## Point defects in crystals that contain molybdenum, calculated maximum shift of a host atom and gap between filled and empty levels

For 8 point defects in crystals that contain molybdenum, maximum shift of a host atom and gap between filled and empty levels were calculated with GFN1-xTB, using tblite 0.8.0.

| crystal | crystal structure | defect | max. shift of a host atom (Å) | gap between filled and empty levels (eV) |
|---|---|---|---|---|
| W3MoSe2S6 | P3m1 | Mo-on-W antisite (site 1 of 3), cell of 36 atoms | 0.02 | 0.787 |
| Mo2Se3S | P3m1 | Mo interstitial, cell of 25 atoms | 1.33 | 0.000 |
| WMoSe4 | P-6m2 | W-on-Mo antisite, cell of 24 atoms | 0.04 | 1.156 |
| W3MoSe3S5 | Cm | S vacancy (site 3 of 5), cell of 23 atoms | 0.10 | 0.188 |
| WMoSe3S | Cm | Mo interstitial, cell of 25 atoms | 1.24 | 0.000 |
| WMoS4 | P-3m1 | W-on-Mo antisite, cell of 48 atoms | 0.03 | 0.716 |
| Mo2SeS3 | P-3m1 | Se interstitial, cell of 37 atoms | 1.36 | 0.191 |
| W4MoSe5S5 | Cm | S-on-Se antisite (site 4 of 5), cell of 30 atoms | 0.04 | 1.464 |

- Crystals with a larger gap between filled and empty levels mostly have a smaller maximum shift of a host atom.
- An exception: the Se interstitial in Mo2SeS3 has a larger gap between filled and empty levels than the Mo interstitial in WMoSe3S (0.191 eV against 0.000 eV), while its maximum shift of a host atom is larger (1.36 Å against 1.24 Å).
- The S vacancy in W3MoSe3S5 and the Se interstitial in Mo2SeS3 have nearly the same gap between filled and empty levels, 0.188 eV and 0.191 eV, but their maximum shift of a host atom differs clearly: 0.10 Å against 1.36 Å.